### Table: density of states near the Fermi level and outward shift of the neighbours of point defects in crystals that contain aluminium

You'll find 12 point defects in crystals that contain aluminium listed below together with their density of states near the Fermi level and outward shift of the neighbours, each calculated with PBE using the unnamed plane-wave code.

| crystal | crystal structure | defect | DOS within 0.4 eV of the Fermi level (states/eV per atom) | mean outward shift of neighbours (Å) |
|---|---|---|---|---|
| AlGa5Ru6 | Pmmm | Ga vacancy (site 2 of 3), cell of 23 atoms | 1.01 | −0.033 |
| AlCo | CsCl type | Co-on-Al antisite, cell of 32 atoms | 0.60 | −0.005 |
| TiAl4W | Amm2 | Ti vacancy, cell of 35 atoms | 0.56 | −0.039 |
| Al5NiPt2Ru2 | P4mm | Ru vacancy (next to 8 Al, 1 Pt and 5 Ru), cell of 39 atoms | 0.38 | −0.006 |
| AlAg | R-3m | Ag vacancy, cell of 31 atoms | 0.35 | −0.041 |
| Al4Cu3 | C2/m | Al-on-Cu antisite (next to 7 Al and 5 Cu), cell of 35 atoms | 0.34 | 0.035 |
| AlCu3Ag3Sn | Pm | Sn vacancy, cell of 31 atoms | 0.32 | −0.062 |
| Hf4AlN3 | P6_3/mmc | Al vacancy, cell of 47 atoms | 0.32 | −0.012 |
| Al6CoIr5 | Cmmm | Ir vacancy (site 2 of 3), cell of 35 atoms | 0.29 | −0.131 |
| ScHf3Al12 | P4mm | Sc-on-Hf antisite (site 2 of 3), cell of 32 atoms | 0.28 | 0.001 |
| AlCu | C2/m | Al-on-Cu antisite (site 1 of 3), cell of 30 atoms | 0.23 | 0.050 |
| NbAl10Mo | R-3 | Mo-on-Nb antisite, cell of 48 atoms | 0.23 | −0.018 |

The outward shift of the neighbours ranges from −0.131 Å for the Ir vacancy in Al6CoIr5 up to 0.050 Å for the Al-on-Cu antisite in AlCu. The density of states near the Fermi level and the outward shift of the neighbours seem to vary quite independently of each other in these crystals.